The elastic constant C44 and elastic constant C11 of 14 crystals of two elements fill the table below. None of these numbers is measured. VASP computes them all with r2SCAN+SOC.

| crystal | structure | C44 (GPa) | C11 (GPa) |
|---|---|---|---|
| TlCl | rock salt | 2.6 | 48.3 |
| InSb | wurtzite | 17.8 | 77.2 |
| Ge3As4 | P-43m | 42.6 | 91.9 |
| InAs | wurtzite | 23.3 | 97.4 |
| Si3As4 | P-43m | 57.9 | 111.6 |
| Mg2Si | antifluorite | 50.9 | 129.3 |
| YBi | rock salt | 25.3 | 138.1 |
| YSb | rock salt | 28.3 | 151.6 |
| ScAl3 | Cu3Au type | 80.2 | 193.2 |
| InF3 | ReO3 type | 14.1 | 240.6 |
| YPt3 | Cu3Au type | 95.2 | 265.5 |
| InN | rock salt | 135.6 | 300.5 |
| TaAs | I4_1md | 96.9 | 310.7 |
| AlF3 | ReO3 type | 59.3 | 334.1 |

The highest elastic constant C11 belongs to AlF3 (334.1 GPa) and the lowest to TlCl (48.3 GPa). Crystals with a higher elastic constant C44 mostly have a higher elastic constant C11 as well. With an elastic constant C44 of 42.6 GPa, Ge3As4 outranks InF3 at 14.1 GPa. Its elastic constant C11, however, comes out lower: 91.9 GPa for Ge3As4 against 240.6 GPa for InF3.